### Computed mean nearest-neighbour distance and surface energy of films that contain antimony

We report the mean nearest-neighbour distance and surface energy of 11 films that contain antimony. All values were computed with MACE-MPA-0 in MACE 0.3.16.

| crystal | crystal structure | film | mean nearest-neighbour distance (Å) | surface energy (J/m²) |
|---|---|---|---|---|
| Sn5Sb(010) | Cm | 6.0 Å | 3.08 | 0.263 |
| NaCdSb(010) | Pnma | 11.8 Å | 2.98 | 0.399 |
| Na3Li3Sb2(11-20) | P3m1 | 7.6 Å | 2.93 | 0.352 |
| GaInSb2(010) | Cm | 8.7 Å | 2.87 | 0.269 |
| HgSbTe2(11-20) | P-6m2 | 7.7 Å | 2.86 | 0.035 |
| HgGeSb2(11-20) | R3m | 4.5 Å | 2.69 | 0.191 |
| Al3Sb2As(11-20) | P3m1 | 8.6 Å | 2.56 | 0.504 |
| Ni3Sb(100) | Pmmn | 4.3 Å | 2.46 | 1.126 |
| Ga3SbAsP(11-20) | P3m1 | 8.2 Å | 2.45 | 0.458 |
| GaBSb2(11-20) | P3m1 | 6.0 Å | 2.28 | 0.214 |
| Ga3Sb2N(100) | I-4m2 | 3.9 Å | 2.27 | 0.295 |

The surface energy reaches its maximum of 1.126 J/m² for Ni3Sb(100). Its minimum, 0.035 J/m², belongs to HgSbTe2(11-20). No systematic dependence of the mean nearest-neighbour distance on the surface energy appears in these data.